Values of elastic constant C44 and volume per atom for crystals of space group R-3m

The table lists 8 crystals of space group R-3m together with their elastic constant C44 and volume per atom. All values were calculated with MACE-MPA-0 in MACE 0.3.16.

```
crystal   C44 (GPa)  volume per atom (Å³)
Cd2AsI         4.43                28.003
CsRbH2        10.58                29.449
Sn2Se3S       17.50                26.922
BePbS2        17.78                18.766
Mg2ZnAg3      24.80                18.922
Y4InN5        88.20                14.473
ErNbC2       138.32                13.118
NbW4         151.60                16.427
```

The highest elastic constant C44 in this set belongs to NbW4, and the lowest elastic constant C44 belongs to Cd2AsI. Their values are 151.60 GPa and 4.43 GPa. On the whole, a higher elastic constant C44 goes with a smaller volume per atom in this table. A few crystals may not follow this. The tendency does not hold everywhere. Take CsRbH2 and Cd2AsI. The elastic constant C44 of CsRbH2 is 10.58 GPa and that of Cd2AsI is 4.43 GPa, so CsRbH2 has the higher elastic constant C44. Even so, the volume per atom of CsRbH2 is larger than that of Cd2AsI, 29.449 Å³ compared with 28.003 Å³. Although Sn2Se3S and BePbS2 agree closely in elastic constant C44 (17.50 GPa against 17.78 GPa), they differ clearly in volume per atom. The values are 26.922 Å³ and 18.766 Å³.